The table lists the minimum direct gaps of 8 crystals of space group F-43m, calculated with PBE in CP2K. Before these calculations, the structures were relaxed with PBEsol. The mean atomic mass requires no calculation of the crystal. It follows from the formula alone.

| crystal | mean atomic mass (u) | minimum direct gap (eV) |
|---|---|---|
| BaCaHfSnO6 | 57.06 | 3.94 |
| CaHfSnPbO6 | 64.05 | 3.47 |
| CaHfTiSnO6 | 48.11 | 2.60 |
| SrHfTiSnO6 | 52.87 | 2.59 |
| BaHfTiSnO6 | 57.84 | 2.53 |
| LaTiAlSnO6 | 42.85 | 2.21 |
| TiAl2Ru | 50.73 | 0.46 |
| Li5BiO | 37.10 | 0.22 |

The minimum direct gap ranges from 0.22 eV for Li5BiO to 3.94 eV for BaCaHfSnO6. On the whole, a larger minimum direct gap goes with a higher mean atomic mass. CaHfTiSnO6 and BaHfTiSnO6 go against this tendency: CaHfTiSnO6 has the larger minimum direct gap of the two (2.60 eV against 2.53 eV), yet its mean atomic mass, 48.11 u, is lower than that of BaHfTiSnO6, 57.84 u.